Band gaps of crystals that contain lithium

The table below lists the band gaps of 7 crystals that contain lithium, calculated with HSE06@PBE in GPAW. Structural relaxation had been done separately, with r2SCAN. The mean atomic mass was not a result of the calculations. It followed from the chemical formula.

```
crystal,structure,band gap (eV),mean atomic mass (u)
LiLuO2,I4_1/amd,6.281,53.5
Li2BrCl,Fd-3m,6.363,32.3
LiInTe2,I-42d,2.141,94.2
Li9BiSb2,Immm,1.040,42.9
NaLiO2,P6_3/mmc,4.372,15.5
Li2ZrTeO6,R3,4.997,32.9
Li2S,P6_3/mmc,4.075,15.3
```

No clear relation between the band gap and the mean atomic mass was found in this table. Averaged over the 3 crystals that contain oxygen, the band gap was 5.217 eV. For the rest it was 3.405 eV.